Table of mean nearest-neighbour distance and surface energy, films that contain cobalt

Calculated values (MACE-MPA-0, MACE) of the mean nearest-neighbour distance and surface energy are tabulated for 17 films that contain cobalt.

```
crystal	crystal structure	film	mean nearest-neighbour distance (Å)	surface energy (J/m²)
Zr4CoAu(100)	I422	13.3 Å	2.69	1.56
CoNiCu(110)	I4mm	7.0 Å	2.43	2.04
CoGe2(10-10)	CdI2 type	10.5 Å	2.37	0.36
Co3Si2(11-20)	P-6m2	3.8 Å	2.30	1.68
TiAl2Co(11-20)	R3m	8.5 Å	2.44	1.38
CoCu3(110)	P4/mmm	3.5 Å	2.41	1.60
CoRu3(001)	C2/m	4.6 Å	2.51	2.43
CoSi2(111)	fluorite	12.3 Å	2.31	1.51
Hf2CoAuSn2(11-20)	R3m	4.4 Å	2.56	1.31
CoCuSi2(010)	Pmc2_1	11.3 Å	2.30	1.43
Al6Co(100)	C2/m	8.6 Å	2.51	0.69
CoPdO2(11-20)	R-3m	7.2 Å	1.92	0.91
CoNiSi4(100)	C2/m	12.4 Å	2.30	1.34
ZrCo6Si6(10-11)	P6/mmm	11.0 Å	2.35	2.05
CoNi2Si6(001)	Immm	17.0 Å	2.32	1.33
CoIrRu(100)	Imm2	5.4 Å	2.52	2.61
CoAg(11-20)	WC type	5.4 Å	2.47	0.93
```

The mean nearest-neighbour distance does not follow the surface energy in any clear way here. The mean nearest-neighbour distance ranges from 1.92 Å for CoPdO2(11-20) to 2.69 Å for Zr4CoAu(100).